The following table summarizes calculated volume per atom and density for 9 crystals that contain bismuth. The calculations employed RPBE as implemented in VASP 6.6.1. Unlike the other columns, the mean atomic mass is determined by the formula alone and not by the calculations.

| crystal | structure | mean atomic mass (u) | volume per atom (Å³) | density (g/cm³) |
|---|---|---|---|---|
| BiTe | rock salt | 168.3 | 35.47 | 7.88 |
| Pd2Bi2Te | R-3m | 151.7 | 26.42 | 9.53 |
| TlBi2 | P6/mmm | 207.4 | 33.86 | 10.17 |
| Na3Bi | P6_3/mmc | 69.5 | 33.33 | 3.46 |
| GaBi | rock salt | 139.4 | 27.85 | 8.31 |
| BiS | CsCl type | 120.5 | 23.86 | 8.39 |
| InBi | P4/nmm | 161.9 | 32.32 | 8.32 |
| BiTe | R-3m | 168.3 | 34.87 | 8.01 |
| SrBi3 | Cu3Au type | 178.6 | 33.96 | 8.73 |

The volume per atom generally follows the mean atomic mass, being larger in crystals whose mean atomic mass is higher. A counterexample is given by Pd2Bi2Te and Na3Bi. With a mean atomic mass of 151.7 u, Pd2Bi2Te exceeds Na3Bi (69.5 u) in this respect, but its volume per atom, 26.42 Å³, is smaller than the 33.33 Å³ found for Na3Bi. The largest volume per atom in the table, 35.47 Å³, belongs to BiTe (rock salt), and the smallest, 23.86 Å³, to BiS.